I ran PBEsol calculations in Quantum ESPRESSO 7.5 for 6 crystals of space group R-3m that contain oxygen. The table gives their basal-plane lattice thermal conductivity at 300 K, refractive index, bulk modulus and minimum direct gap.

| crystal | basal-plane lattice thermal conductivity at 300 K (W/(m K)) | long-wavelength refractive index | bulk modulus (GPa) | minimum direct gap (eV) |
|---|---|---|---|---|
| NaScO2 | 14.56 | 1.963 | 111.8 | 4.722 |
| LiAlO2 | 29.46 | 1.768 | 147.6 | 6.469 |
| LaOF | 8.02 | 1.912 | 119.5 | 4.260 |
| NaRhO2 | 51.15 | 2.609 | 129.3 | 1.365 |
| BaHgO2 | 5.94 | 1.915 | 52.5 | 2.695 |
| SrHgO2 | 9.19 | 1.951 | 62.4 | 2.859 |

Crystals with a higher basal-plane lattice thermal conductivity at 300 K mostly have a higher bulk modulus as well. It is a tendency, not a strict rule. NaScO2 is one case that doesn't fit. Its basal-plane lattice thermal conductivity at 300 K of 14.56 W/(m K) is higher than the 8.02 W/(m K) of LaOF. Its bulk modulus of 111.8 GPa is lower than the 119.5 GPa of LaOF.